Calculations with LMBJ in VASP give the effective electron mass, effective hole mass and minimum direct gap of the 10 crystals of three elements listed below. Before these calculations, all structures were relaxed with a different method, r2SCAN.

```
crystal                electron mass (mₑ)  hole mass (mₑ)  minimum direct gap (eV)
In3As2P (I-4m2)                     0.062            0.16                      0.8
ZnCd3Te4 (P3m1)                     0.153            0.37                      1.8
NbRhGe (half-Heusler)               0.198            0.40                      1.0
NbRhPb (half-Heusler)               0.210            0.43                      1.0
B2TeC (I-42d)                       0.279            0.45                      1.0
SrCd2O3 (Immm)                      0.344            1.33                      2.5
ZnBeTe2 (Pmc2_1)                    0.351            0.42                      2.7
B2SeC (I-42d)                       0.355            0.39                      1.7
SrZn2O3 (Immm)                      0.395            1.31                      3.9
Zr3HfO8 (R-3m)                      1.302            0.77                      5.1
```

Crystals with a larger effective electron mass mostly have a larger minimum direct gap as well. B2TeC and ZnCd3Te4 go against the tendency. With 0.279 mₑ against 0.153 mₑ, the effective electron mass of B2TeC is larger, while its minimum direct gap, 1.0 eV, is smaller than that of ZnCd3Te4, 1.8 eV. Another exception: B2SeC has a larger effective electron mass than SrCd2O3 (0.355 mₑ against 0.344 mₑ), yet its minimum direct gap is smaller, 1.7 eV compared with 2.5 eV. Zr3HfO8 has the largest minimum direct gap in the table, 5.1 eV, and In3As2P has the smallest, at 0.8 eV. Among the 3 crystals that contain oxygen, the mean minimum direct gap is 3.8 eV. The other crystals give a mean of 1.4 eV.